## Calculated mean nearest-neighbour distance and density of states near the Fermi level for crystals of two elements

The table lists mean nearest-neighbour distance and density of states near the Fermi level for 8 crystals of two elements. We compute every value with AM05, running SIESTA.

| crystal | structure | mean nearest-neighbour distance (Å) | DOS within 0.2 eV of the Fermi level (states/eV per atom) |
|---|---|---|---|
| ScN | rock salt | 2.237 | 0.03 |
| Zn3Cd | I4/mmm | 2.789 | 0.30 |
| WMo | CsCl type | 2.723 | 0.53 |
| AuSn | NiAs type | 2.825 | 0.33 |
| NiPt | CsCl type | 2.545 | 1.65 |
| ZrHf9 | P-6m2 | 3.098 | 0.75 |
| V2Ni | antifluorite | 2.385 | 1.78 |
| AlCd2 | I4/mmm | 2.827 | 0.35 |

Density of states near the Fermi level goes up and down with no clear relation to mean nearest-neighbour distance in these crystals.